The table lists the minimum direct gap, ionisation energy and electron affinity of 16 films with (10-10) faces, calculated with HSE06 in VASP. All structures were relaxed with r2SCAN before these calculations.

```
crystal,crystal structure,film,minimum direct gap (eV),ionisation energy (eV),electron affinity (eV)
Li2SnF6(10-10),P-31m,8.7 Å,7.945,10.6,2.681
CdS(10-10),wurtzite,10.7 Å,2.456,6.5,4.092
InSb(10-10),wurtzite,15.9 Å,0.950,4.9,3.912
ScAl2GaO6(10-10),P-3m1,10.9 Å,4.042,7.1,3.035
InN(10-10),wurtzite,12.3 Å,0.876,5.7,4.791
SiC(10-10),wurtzite,"16.0 Å, H-capped",3.942,5.5,2.049
AlInCu2O4(10-10),P-3m1,13.3 Å,2.200,5.6,3.977
CdCN2(10-10),R-3m,6.1 Å,1.619,5.9,4.284
MgPb3S4(10-10),R-3m,5.8 Å,1.300,5.2,4.237
Al5GaN6(10-10),P31m,9.4 Å,4.097,6.6,2.528
KSnAs(10-10),P6_3mc,7.1 Å,1.088,3.4,2.608
HgTe(10-10),wurtzite,15.9 Å,0.738,5.3,4.546
CdSe(10-10),wurtzite,11.4 Å,2.032,6.2,4.218
MgTe(10-10),NiAs type,14.5 Å,2.208,6.1,4.189
ZnHgS2(10-10),P6_3mc,10.2 Å,1.657,6.0,4.388
AlAs(10-10),wurtzite,10.4 Å,2.411,5.8,3.526
```

Where the ionisation energy is higher, the minimum direct gap is usually larger as well. The tendency does not hold for CdSe(10-10) and SiC(10-10). The ionisation energy of CdSe(10-10) is higher, 6.2 eV against 5.5 eV, but its minimum direct gap, 2.032 eV, is smaller than that of SiC(10-10), 3.942 eV.